# Calculated surface energy and ionisation energy for films with (100) faces that contain nitrogen

The table lists surface energy and ionisation energy for 19 films with (100) faces that contain nitrogen, calculated with PBEsol in GPAW 26.7.0.

```
crystal        crystal structure    film  surface energy (J/m²)  ionisation energy (eV)
AlB2N3(100)                I-4m2   4.1 Å                    2.6                   5.298
Al2B3N5(100)                  C2   9.4 Å                    2.4                   5.650
Si2GeN4(100)              P2_1/m  13.5 Å                    2.2                   6.926
MgSiN2(100)               Pna2_1  10.6 Å                    2.0                   4.849
ZnSiN2(100)               Pna2_1   5.2 Å                    1.9                   5.609
Al4N3F3(100)                  C2   8.1 Å                    1.9                   4.788
MgGeN2(100)               Pna2_1  13.7 Å                    1.8                   4.909
ZnGeN2(100)               Pna2_1  13.6 Å                    1.8                   5.548
SiGeN2O(100)                P2_1  19.2 Å                    1.7                   6.850
RuAsN(100)                Pmn2_1   5.7 Å                    1.5                   4.763
Si2CN4(100)                 Aea2  13.8 Å                    1.3                   6.626
NaGeNO(100)               Pca2_1   8.4 Å                    1.1                   5.527
YSc2InN4(100)              I-4m2  11.6 Å                    1.1                   3.778
In3AsN2(100)                Imm2   5.6 Å                    0.9                   5.026
In5P3N2(100)                Imm2   5.8 Å                    0.8                   5.061
CsLaCdN2(100)             Cmc2_1   3.7 Å                    0.4                   2.045
RbC2N3(100)                 Pbcm   8.6 Å                    0.2                   6.265
CsCSN(100)                  Pnma   7.9 Å                    0.1                   5.465
CsCNO(100)                  Pnma   7.8 Å                    0.1                   5.705
```

The ionisation energy is highest for Si2GeN4(100) and lowest for CsLaCdN2(100), at 6.926 eV and 2.045 eV. No clear link between the surface energy and the ionisation energy is visible here. Averaged over the 5 crystals that contain silicon, the ionisation energy is 6.172 eV, against 4.988 eV for the remaining ones.